The density, effective electron mass, volume per atom and band gap of 6 crystals that contain calcium were computed with GPAW, using PBEsol, and are shown in the following table.

```
crystal,density (g/cm³),electron mass (mₑ),volume per atom (Å³),band gap (eV)
CaTiO3 (cubic perovskite),3.957,0.533,11.41,1.9
Ca2ScVO6 (I4/m),3.978,0.943,11.35,1.6
Ca3SbN (Pm-3m),3.816,0.147,22.28,0.4
CaAsO3 (Fm-3m),4.636,0.236,11.68,0.3
Ca3BiCl3 (Pm-3m),3.452,0.429,29.93,1.7
Ca3ZnF8 (Cmmm),3.201,0.590,14.59,5.5
```

There is a tendency for the density to be lower when the band gap is larger. Compare CaTiO3 with Ca3SbN. The band gap of CaTiO3 is larger (1.9 eV against 0.4 eV), while its density is higher (3.957 g/cm³ against 3.816 g/cm³), contrary to the tendency.